**Computed formation energy and mean nearest-neighbour distance for a set of crystals of space group P4/mmm**

I calculated the formation energy and mean nearest-neighbour distance of 10 crystals of space group P4/mmm with PET-OMAD-S, using UPET, and the values are collected below. Only the mean atomic mass is not a calculated quantity here, since it follows from the formula.

```json
[
  {"crystal": "TiVC2", "formation energy (eV/atom)": -0.735, "mean atomic mass (u)": 30.7, "mean nearest-neighbour distance (Å)": 2.10},
  {"crystal": "Mg3Ag2P2S", "formation energy (eV/atom)": -0.517, "mean atomic mass (u)": 47.8, "mean nearest-neighbour distance (Å)": 2.63},
  {"crystal": "GaInB2As4", "formation energy (eV/atom)": 0.726, "mean atomic mass (u)": 63.2, "mean nearest-neighbour distance (Å)": 2.47},
  {"crystal": "NaCu4Se3", "formation energy (eV/atom)": -0.294, "mean atomic mass (u)": 64.3, "mean nearest-neighbour distance (Å)": 2.52},
  {"crystal": "AlAg", "formation energy (eV/atom)": -0.033, "mean atomic mass (u)": 67.4, "mean nearest-neighbour distance (Å)": 2.80},
  {"crystal": "NbAlRh2", "formation energy (eV/atom)": -0.765, "mean atomic mass (u)": 81.4, "mean nearest-neighbour distance (Å)": 2.61},
  {"crystal": "GeSnSe2", "formation energy (eV/atom)": -0.314, "mean atomic mass (u)": 87.3, "mean nearest-neighbour distance (Å)": 2.88},
  {"crystal": "MgSnTeSe", "formation energy (eV/atom)": -0.639, "mean atomic mass (u)": 87.4, "mean nearest-neighbour distance (Å)": 2.94},
  {"crystal": "Ga5Sb4As", "formation energy (eV/atom)": 0.117, "mean atomic mass (u)": 91.1, "mean nearest-neighbour distance (Å)": 2.97},
  {"crystal": "TaNbMo2", "formation energy (eV/atom)": -0.140, "mean atomic mass (u)": 116.4, "mean nearest-neighbour distance (Å)": 2.76}
]
```

The mean atomic mass and the mean nearest-neighbour distance tend to go together: a higher mean atomic mass mostly comes with a larger mean nearest-neighbour distance. One exception is NaCu4Se3: its mean atomic mass is higher than that of Mg3Ag2P2S (64.3 u against 47.8 u), yet its mean nearest-neighbour distance is smaller (2.52 Å against 2.63 Å).

I also see the tendency broken for TaNbMo2 against GeSnSe2. With 116.4 u, TaNbMo2 has a higher mean atomic mass than GeSnSe2 (87.3 u), while its mean nearest-neighbour distance (2.76 Å) is smaller than that of GeSnSe2 (2.88 Å). The mean nearest-neighbour distance ranges from 2.10 Å for TiVC2 to 2.97 Å for Ga5Sb4As.